Crystals that contain lead: density and minimum direct gap

Below you'll find density and minimum direct gap for 14 crystals that contain lead. These are calculated values. I used VASP with r2SCAN.

\begin{tabular}{lrrr}
\hline
crystal & structure & density (g/cm³) & minimum direct gap (eV) \\
\hline
Mg4PbSe2S3 & I4mm & 4.3 & 1.41 \\
Si5PbC6 & P31m & 5.1 & 2.93 \\
TlPbI2Br & Pmmm & 5.7 & 1.82 \\
SrPbF4 & R-3m & 6.2 & 5.46 \\
ZnPb2S3 & Immm & 6.9 & 1.48 \\
MgPb2TeSe2 & P-3m1 & 7.1 & 1.24 \\
PbS & P6\_3mc & 7.2 & 1.22 \\
MgCdGePbO6 & R3 & 7.3 & 1.08 \\
Al2SnPbO6 & I-42m & 7.5 & 1.74 \\
Pb2TeS & P4/nmm & 7.7 & 0.56 \\
SrSn2PbO6 & P4/mmm & 7.7 & 3.12 \\
SrSn2PbO6 & I-42m & 7.8 & 2.64 \\
PbZrO3 & Amm2 & 7.9 & 3.36 \\
PbTiO3 & cubic perovskite & 8.3 & 1.94 \\
\hline
\end{tabular}

In this set, minimum direct gap and density look unrelated. Group the crystals by whether they contain oxygen. The 6 that do have a mean density of 7.8 g/cm³. The others come to 6.3 g/cm³.